Below are 12 crystals of space group P-6m2. For each, the table gives mean nearest-neighbour distance and formation energy as calculated with r2SCAN+D3(BJ) in GPAW 26.7.0.

```
crystal     mean nearest-neighbour distance (Å)  formation energy (eV/atom)
BaCaO2                                    2.534                       -2.84
TiMoS4                                    2.414                       -1.23
TaMoS4                                    2.434                       -1.16
TiWSe2S2                                  2.481                       -1.03
NbMoSe4                                   2.560                       -0.86
TaSnS4                                    2.530                       -0.75
ReMoSe2S2                                 2.452                       -0.60
MoSnS4                                    2.497                       -0.58
AlInTe2                                   2.708                       -0.43
NbGaTe2Se2                                2.699                       -0.32
TaAsI                                     2.690                       -0.22
TaSbI                                     2.852                        0.01
```

The mean nearest-neighbour distance of TaSbI is 2.852 Å, the largest here. The mean nearest-neighbour distance of TiMoS4 is 2.414 Å, the smallest here. Formation energy and mean nearest-neighbour distance tend to rise together. Where the formation energy is higher, the mean nearest-neighbour distance is mostly larger. An example that breaks the trend is ReMoSe2S2, whose formation energy of -0.60 eV/atom is higher than the -2.84 eV/atom of BaCaO2, but whose mean nearest-neighbour distance of 2.452 Å is smaller than the 2.534 Å of BaCaO2. MoSnS4 and NbMoSe4 also break the trend. MoSnS4 has the higher formation energy (-0.58 eV/atom against -0.86 eV/atom), but its mean nearest-neighbour distance of 2.497 Å is smaller than the 2.560 Å of NbMoSe4.